Point defects in crystals that contain mercury and their change in volume per atom and distance to the site's neighbours

This table collects change in volume per atom and distance to the site's neighbours for 9 point defects in crystals that contain mercury, each calculated with PBE+D3 in CP2K.

| crystal | crystal structure | defect | change in volume (%) | mean distance to neighbours (Å) |
|---|---|---|---|---|
| Cd5HgTe3S3 | P3m1 | P-doped, cell of 36 atoms | -2.076 | 2.50 |
| Cd2HgTe2Se | P3m1 | 12.5% As | -2.362 | 2.58 |
| HgS | P3_221 | In-doped, cell of 24 atoms | -2.575 | 2.60 |
| Cd3Hg2Te5 | I-4m2 | 20% As | -4.773 | 2.64 |
| CdHgTeSe | R3m | Au-doped, cell of 28 atoms | -1.413 | 2.68 |
| CdHgI4 | P-4m2 | 12.5% Te | -1.444 | 2.80 |
| HgCdTe2 | R3m | In-doped, cell of 28 atoms | 0.801 | 2.87 |
| Ag5Hg | P3m1 | 10% Au | 0.013 | 2.91 |
| K4HgP2 | R-3m | Sr-doped, cell of 28 atoms | -1.430 | 3.62 |

The change in volume per atom is largest for In-doped HgCdTe2 and smallest for Cd3Hg2Te5 with 20% As, at 0.801 % and -4.773 % respectively. As a rule, the entries with a larger change in volume per atom are also those with a larger distance to the site's neighbours.

P-doped Cd5HgTe3S3 and Cd3Hg2Te5 with 20% As go against this: P-doped Cd5HgTe3S3 has the larger change in volume per atom of the two (-2.076 % against -4.773 %), yet its distance to the site's neighbours is smaller, 2.50 Å against 2.64 Å. Likewise, In-doped HgCdTe2 has a larger change in volume per atom than Sr-doped K4HgP2, 0.801 % compared with -1.430 %, while its distance to the site's neighbours is smaller, with 2.87 Å for In-doped HgCdTe2 and 3.62 Å for Sr-doped K4HgP2. Similar changes in volume per atom (-1.413 % for Au-doped CdHgTeSe, -1.430 % for Sr-doped K4HgP2) do not bring similar distances to the site's neighbours here: 2.68 Å against 3.62 Å.